### Calculated Young's modulus, mean nearest-neighbour distance, Poisson's ratio and elastic constant C11 for crystals of two elements

The table lists Young's modulus, mean nearest-neighbour distance, Poisson's ratio and elastic constant C11 for 19 crystals of two elements, calculated with PBEsol in GPAW 26.7.0.

```
crystal	structure	Young's modulus (GPa)	mean nearest-neighbour distance (Å)	Poisson's ratio	C11 (GPa)
LaMg3	Fm-3m	67	3.21	0.218	63
SrS	rock salt	85	2.99	0.235	124
Rh2Sb	antifluorite	151	2.59	0.360	264
MnAu	CsCl type	107	2.73	0.373	156
BaPb2	CdI2 type	43	3.22	0.287	66
ZrAs	rock salt	174	2.70	0.279	335
Ti3Ag	Cu3Au type	57	2.85	0.425	159
LiIn3	Cu3Au type	37	3.16	0.353	63
HfZn	CsCl type	140	2.82	0.319	162
PdSi	CsCl type	85	2.62	0.419	198
NaH	rock salt	49	2.39	0.172	49
Si7C	P-4m2	164	2.21	0.247	192
ZnCu	CsCl type	103	2.52	0.373	144
CaSe	rock salt	85	2.94	0.229	119
Li2Ag	P6/mmm	41	2.63	0.320	55
TlBr	CsCl type	30	3.38	0.321	44
Li3Ag	Fm-3m	23	2.77	0.368	30
HfO2	P4_2/nmc	220	2.08	0.326	400
TiOs	CsCl type	364	2.65	0.274	496
```

Crystals with a higher elastic constant C11 mostly have a higher Young's modulus, with some exceptions. One exception: the elastic constant C11 of Ti3Ag is higher than that of SrS, 159 GPa against 124 GPa, yet its Young's modulus, 57 GPa, is lower than 85 GPa. Elastic constant C11 spans from 30 GPa for Li3Ag to 496 GPa for TiOs.